## Poisson's ratio, mean nearest-neighbour distance and shear modulus for crystals that contain sulfur

Listed: Poisson's ratio, mean nearest-neighbour distance and shear modulus of 10 crystals that contain sulfur. All values were calculated with PBE in CP2K 2026.2.

| crystal | structure | Poisson's ratio | mean nearest-neighbour distance (Å) | shear modulus (GPa) |
|---|---|---|---|---|
| FeS2 | Pnnm | 0.17 | 2.2365 | 126 |
| Ge4TeS3 | Pm-3m | 0.19 | 2.8152 | 45 |
| Ge4Se3S | P4/mmm | 0.20 | 2.7756 | 45 |
| Sr2SeS | P4/mmm | 0.22 | 3.0981 | 30 |
| NaYS2 | R-3m | 0.23 | 2.8026 | 31 |
| SnPb3Se2S2 | Pmmm | 0.25 | 3.0281 | 30 |
| Zn2TeS | R3m | 0.29 | 2.4456 | 26 |
| ZnCd2S3 | P3m1 | 0.34 | 2.4644 | 20 |
| ScGaAu2S4 | P-3m1 | 0.36 | 2.3657 | 21 |
| HgS | zinc blende | 0.36 | 2.5999 | 15 |

The mean nearest-neighbour distance ranges from 2.2365 Å for FeS2 to 3.0981 Å for Sr2SeS. In this set, the Poisson's ratio and the mean nearest-neighbour distance appear unrelated.